## Crystals that contain copper: elastic constant C33 and elastic constant C11

The unnamed code was used to calculate elastic constant C33 and elastic constant C11 at the PBEsol level for 11 crystals that contain copper, and the table reports the values obtained. Mean atomic mass is listed for reference. It is determined by the formula and not by the calculations.

| crystal | C33 (GPa) | C11 (GPa) | mean atomic mass (u) |
|---|---|---|---|
| Cu2AgIr (I-4m2) | 244.1 | 199.17 | 106.8 |
| Ti2AlCu (P3m1) | 255.9 | 169.37 | 46.6 |
| ScGaCu2S4 (I-42m) | 94.9 | 101.67 | 46.3 |
| BeCu2GeTe4 (I-4) | 83.0 | 85.22 | 89.9 |
| Cu2ClF (P4/mmm) | 189.8 | 76.10 | 45.4 |
| ZnCu2GeSe4 (I-42m) | 93.1 | 93.40 | 72.6 |
| Ti2Al9Ni2Cu2 (P3m1) | 218.9 | 194.93 | 38.9 |
| Cu2AgRu (I-4m2) | 225.4 | 194.69 | 84.0 |
| Cu3W4 (P6/mmm) | 500.3 | 365.09 | 132.3 |
| Ni2Cu7 (P-31m) | 324.6 | 304.22 | 62.5 |
| Ga2CuAgSe4 (I-4) | 84.0 | 86.59 | 78.3 |

Crystals with a higher elastic constant C11 mostly have a higher elastic constant C33 as well. ZnCu2GeSe4 and Cu2ClF deviate from this tendency. ZnCu2GeSe4 has the higher elastic constant C11 of the two (93.40 GPa against 76.10 GPa), yet its elastic constant C33 is lower than that of Cu2ClF (93.1 GPa against 189.8 GPa).

Whether each of these crystals can actually be made is not determined by such calculations. Some are known only on paper.